### Table of band gaps for crystals of four elements

The table lists the band gaps of 12 crystals of four elements, calculated with PBE0 in VASP. The structures used here come from an earlier relaxation with PBE. Unlike the other columns, the mean atomic mass comes from the formula alone and was not calculated.

| crystal | structure | mean atomic mass (u) | band gap (eV) |
|---|---|---|---|
| MgSnPb4Te6 | P-3m1 | 144.78 | 1.57 |
| TaPb2SbS6 | C2/m | 90.95 | 1.50 |
| Ba3ZnP2O | P4/mmm | 79.33 | 2.03 |
| ScPb2BiO6 | P4/mmm | 76.43 | 1.52 |
| Ba3MgP2O | P4/mmm | 73.46 | 1.84 |
| Mg2Zn2TeSe3 | P3m1 | 67.99 | 2.32 |
| TiSnPb2O6 | Fm-3m | 67.70 | 4.89 |
| AlCuAsBr | I2_12_12_1 | 61.34 | 2.70 |
| Zr2HfTiO8 | Cmm2 | 44.73 | 4.92 |
| NaTi2BiO6 | C2/m | 42.37 | 4.80 |
| BaSrTi2O6 | Pm | 41.67 | 4.38 |
| LiNbGeO5 | Pnma | 31.56 | 5.84 |

The band gap ranges from 1.50 eV for TaPb2SbS6 to 5.84 eV for LiNbGeO5. There is a general trend in the table. When the band gap is larger, the mean atomic mass is in most cases lower. Not every pair follows the tendency. TiSnPb2O6 has the larger band gap (4.89 eV, compared with 4.38 eV for BaSrTi2O6), yet its mean atomic mass is higher (67.70 u, compared with 41.67 u). A mean band gap of 4.75 eV is found for the 4 crystals that contain titanium, against 2.42 eV for the remaining ones.

Some of these crystals exist only on paper, and calculations like these do not show which of them can be made.